## Crystals of space group I4_1md: calculated linear thermal expansion coefficient at 300 K and volume per atom

The table lists the linear thermal expansion coefficient at 300 K and volume per atom of 12 crystals of space group I4_1md, as calculated at the PBEsol level with VASP 6.6.1.

```
crystal  linear thermal expansion at 300 K (×10⁻⁶/K)  volume per atom (Å³)
HfSnO4                                           2.8                 12.32
RuSiO4                                           4.2                  9.08
TaN                                              4.2                 10.66
NbN                                              4.2                 10.65
TaP                                              5.0                 15.46
WP                                               5.3                 14.31
MoP                                              5.4                 14.18
TaAs                                             6.0                 17.08
WAs                                              6.2                 16.04
NbAs                                             6.2                 17.15
LaAlSi                                           9.1                 22.23
LaAlGe                                          11.7                 22.80
```

A tendency is observed for the linear thermal expansion coefficient at 300 K to be larger where the volume per atom is larger. Not every pair fits. For HfSnO4 the volume per atom is 12.32 Å³ and the linear thermal expansion coefficient at 300 K is 2.8 ×10⁻⁶/K. For RuSiO4 they are 9.08 Å³ and 4.2 ×10⁻⁶/K. The linear thermal expansion coefficient at 300 K of HfSnO4 is smaller, although its volume per atom is larger. In the series TaN 4.2 ×10⁻⁶/K, TaP 5.0 ×10⁻⁶/K, TaAs 6.0 ×10⁻⁶/K, where a single element is replaced by the next element down its group, the linear thermal expansion coefficient at 300 K rises at each step.